The table lists effective electron mass and effective hole mass for 8 crystals that contain tungsten, calculated with LDA (VWN) in FLEUR MaX-R8.1. Before the calculations, each structure was relaxed with PBE+D3(BJ). Mean atomic masses follow from the chemical formulas and are not results of the calculations.

| crystal | structure | electron mass (mₑ) | hole mass (mₑ) | mean atomic mass (u) |
|---|---|---|---|---|
| WMoTe2Se2 | P-6m2 | 0.69 | 0.59 | 115.5 |
| WMoO4 | P-6m2 | 0.64 | 0.48 | 57.3 |
| WMoS4 | P-6m2 | 0.53 | 0.67 | 68.0 |
| WS2 | R3m | 0.51 | 0.62 | 82.7 |
| WSeS | P-3m1 | 0.49 | 0.76 | 98.3 |
| WS2 | P6_3/mmc | 0.48 | 0.63 | 82.7 |
| WSeS | P6_3mc | 0.46 | 0.71 | 98.3 |
| W2Se3S | P3m1 | 0.46 | 0.80 | 106.1 |

Of the crystals listed, 3 contain molybdenum. Their mean effective electron mass is 0.62 mₑ, compared with 0.48 mₑ for the others. Crystals with a larger effective electron mass mostly have a smaller effective hole mass. An exception: the effective electron mass of WMoTe2Se2 is larger than that of WMoO4 (0.69 mₑ against 0.64 mₑ), whereas its effective hole mass is larger (0.59 mₑ against 0.48 mₑ).